### Distance to the site's neighbours, change in volume per atom and substitution energy calculated for caesium-doped crystals

The table lists the distance to the site's neighbours, change in volume per atom and substitution energy of 7 caesium-doped crystals, as calculated with PET-MAD-S 1.6 in UPET.

| crystal | crystal structure | defect | mean distance to neighbours (Å) | change in volume (%) | substitution energy (eV) |
|---|---|---|---|---|---|
| KIn4 | I4/mmm | Cs-doped, cell of 25 atoms | 3.89 | 1.728 | 0.168 |
| BaYAgTe3 | Cmcm | Cs-doped, cell of 36 atoms | 3.78 | 1.257 | 2.037 |
| K3Nb3B2O12 | P31m | Cs-doped, cell of 40 atoms | 3.14 | 0.859 | 0.406 |
| Rb2SnBr6 | Fm-3m | Cs-doped, cell of 36 atoms | 3.83 | 0.792 | -0.222 |
| BaTiO3 | R3m | Cs-doped, −1.6% biaxial strain in the (0001) plane, cell of 35 atoms | 2.92 | 0.718 | 4.891 |
| Rb2TeBr6 | Fm-3m | Cs-doped, cell of 36 atoms | 3.88 | 0.624 | -0.256 |
| Rb4Au7Sn2 | R-3m | Cs-doped, cell of 26 atoms | 3.90 | 0.467 | -0.074 |

Crystals with a higher substitution energy tend to have a smaller distance to the site's neighbours. This tendency is not followed by Cs-doped KIn4 and Cs-doped Rb2SnBr6. Although Cs-doped KIn4 has the higher substitution energy (0.168 eV against -0.222 eV), its distance to the site's neighbours is larger (3.89 Å against 3.83 Å).

For Cs-doped Rb4Au7Sn2 relative to Cs-doped Rb2TeBr6, too, the tendency is not observed. With -0.074 eV against -0.256 eV, the substitution energy of Cs-doped Rb4Au7Sn2 is higher, whereas its distance to the site's neighbours of 3.90 Å is larger than the value of 3.88 Å found for Cs-doped Rb2TeBr6. The 3 crystals that contain rubidium have a mean distance to the site's neighbours of 3.87 Å, the others one of 3.43 Å.